For 14 films with (11-20) faces, the table gives the ionisation energy, band gap and surface energy, as calculated with PBE in VASP 6.6.1.

```
crystal             crystal structure    film  ionisation energy (eV)  band gap (eV)  surface energy (J/m²)
NaInF4(11-20)                    R-3m   3.9 Å                    8.48           4.78                   0.19
La3LuO6(11-20)                   P3m1   5.8 Å                    3.83           2.46                   0.99
Zn3Cd2SeS4(11-20)                 R3m   6.0 Å                    6.02           2.07                   0.34
GaAlAs2(11-20)                   P3m1   4.0 Å                    5.60           1.89                   0.48
Cd3TeSeS(11-20)                  P3m1   6.6 Å                    5.59           1.49                   0.25
Zn2Cd2Te3Se(11-20)                R3m  11.1 Å                    5.31           1.26                   0.21
Ga2SbAs(11-20)                   P3m1   8.5 Å                    4.93           1.08                   0.36
CuSi2P3(11-20)                   P3m1   3.7 Å                    5.36           0.85                   0.41
Si3Ge4C(11-20)                   P3m1   3.8 Å                    4.85           0.51                   0.61
InBPN(11-20)                     P3m1   8.4 Å                    4.83           0.48                   0.57
Al4AsP3(11-20)                    R3m   5.9 Å                    5.49           0.38                   0.88
Al4C3(11-20)                     R-3m   5.0 Å                    4.64           0.27                   1.93
InBSbP(11-20)                    P3m1   5.9 Å                    4.85           0.26                   0.45
Ga3Sb2As(11-20)                  P3m1   6.4 Å                    4.73           0.22                   0.47
```

Surface energy: maximum 1.93 J/m² (Al4C3(11-20)), minimum 0.19 J/m² (NaInF4(11-20)). The surface energy tends to be lower where the ionisation energy is higher. Al4AsP3(11-20) and InBSbP(11-20) go against this. Al4AsP3(11-20) has the higher ionisation energy (5.49 eV against 4.85 eV), yet its surface energy is higher: 0.88 J/m² against 0.45 J/m².